## Maximum shift of a host atom and outward shift of the neighbours for a set of point defects in crystals that contain hafnium

This table holds calculated values of the maximum shift of a host atom and outward shift of the neighbours for 11 point defects in crystals that contain hafnium. All calculations used PET-MAD-S 1.6 and were run in UPET 0.3.1.

| crystal | crystal structure | defect | max. shift of a host atom (Å) | mean outward shift of neighbours (Å) |
|---|---|---|---|---|
| HfTi7Si8 | Pm | Ti vacancy (site 2 of 7), cell of 31 atoms | 0.14 | −0.08 |
| Zr3HfCN3 | Pmmm | Hf-on-Zr antisite (site 1 of 2), cell of 32 atoms | 0.03 | −0.03 |
| HfO2 | P2_1/c | O vacancy (3-fold site), cell of 23 atoms | 0.12 | −0.02 |
| HfTiSi4 | Amm2 | Si vacancy (site 3 of 4), cell of 29 atoms | 0.10 | 0.01 |
| HfN | NiAs type | N vacancy, +1% biaxial strain in the (0001) plane, cell of 35 atoms | 0.07 | 0.01 |
| HfGa2Ag | P4/mmm | Hf-on-Ga antisite, cell of 32 atoms | 0.12 | 0.03 |
| Hf4CN3 | Cmmm | C vacancy, cell of 31 atoms | 0.04 | 0.04 |
| ZrHfN2 | P4/mmm | Zr-on-Hf antisite, cell of 32 atoms | 0.04 | 0.04 |
| Hf2TiC3 | P-3m1 | C vacancy (next to 6 Hf), cell of 23 atoms | 0.08 | 0.07 |
| ZrHfPtS6 | – | Hf-on-Pt antisite, sheet, cell of 36 atoms | 0.12 | 0.12 |
| BaHfS3 | cubic perovskite | S vacancy, cell of 39 atoms | 0.23 | 0.13 |

Sorting by the outward shift of the neighbours does not put the maximum shift of a host atom in any recognisable order here. At the top of the range in outward shift of the neighbours sits the S vacancy in BaHfS3 with 0.13 Å, and at the bottom the Ti vacancy in HfTi7Si8 with −0.08 Å.